Table of heat capacity at 300 K and maximum zone-centre phonon frequency without LO shift across crystals that contain strontium

This memo covers 12 crystals that contain strontium. Their heat capacity at 300 K and maximum zone-centre phonon frequency without LO shift come from PBEsol calculations run in VASP 6.6.1 and are given in the table that follows.

```
crystal   structure  isobaric heat capacity at 300 K (J/(K·mol of atoms))  max. phonon at Γ, no LO shift (cm⁻¹)
Sr2RuH6       Fm-3m                                                    13                                  1776
SrGaSnH        P3m1                                                    20                                  1190
SrGaSiH        P3m1                                                    19                                  1107
SrLiP      P6_3/mmc                                                    23                                   418
SrAl4        I4/mmm                                                    23                                   372
SrCu2Si2     I4/mmm                                                    24                                   346
SrIF         P4/nmm                                                    24                                   289
BaSrCl4      P4/mmm                                                    25                                   200
SrS       rock salt                                                    24                                   185
SrCd2As2      P-3m1                                                    25                                   170
SrCa         P4/mmm                                                    26                                   143
SrI2       fluorite                                                    26                                    88
```

Sorting by heat capacity at 300 K and by maximum zone-centre phonon frequency without LO shift gives broadly opposite orders, since crystals with a higher heat capacity at 300 K tend to have a lower maximum zone-centre phonon frequency without LO shift. A counterexample: SrGaSnH (heat capacity at 300 K 20 J/(K·mol of atoms), maximum zone-centre phonon frequency without LO shift 1190 cm⁻¹) and SrGaSiH (heat capacity at 300 K 19 J/(K·mol of atoms), maximum zone-centre phonon frequency without LO shift 1107 cm⁻¹). The heat capacity at 300 K of SrGaSnH is higher, yet its maximum zone-centre phonon frequency without LO shift is higher. Splitting the table by whether the crystals contain hydrogen gives a mean maximum zone-centre phonon frequency without LO shift of 1358 cm⁻¹ for those 3 crystals and 246 cm⁻¹ for the rest. Of the crystals listed, Sr2RuH6 has the highest maximum zone-centre phonon frequency without LO shift (1776 cm⁻¹) and SrI2 has the lowest maximum zone-centre phonon frequency without LO shift (88 cm⁻¹).